Crystals that contain cobalt: formation energy and net spin moment per atom

The table lists the formation energy and net spin moment per atom of 7 crystals that contain cobalt, which we calculate with PBE in VASP. The column for mean atomic mass follows directly from each formula and involves no calculation of the crystal.

```
crystal     structure  formation energy (eV/atom)  mean atomic mass (u)  net moment per atom (μB)
Ca2Co3Si4        Ibam                       -0.51                    41                     0.000
LuCo4As2       Pmn2_1                       -0.49                    80                     0.000
Zr2Ga8Co       P4/mmm                       -0.44                    73                     0.000
Ga3Co5SiGe       Cmcm                       -0.26                    60                     0.094
Zr6Co7Sn16      Fm-3m                       -0.06                    99                     0.131
Ca3InCo3           Pm                        0.07                    59                     0.334
ZnFeCoSi        F-43m                        0.03                    52                     0.909
```

Where the formation energy is higher, the net spin moment per atom is usually larger too. Ca3InCo3 and ZnFeCoSi run against this tendency: Ca3InCo3 has the higher formation energy of the two (0.07 eV/atom against 0.03 eV/atom), yet its net spin moment per atom, 0.334 μB, is smaller than that of ZnFeCoSi, 0.909 μB.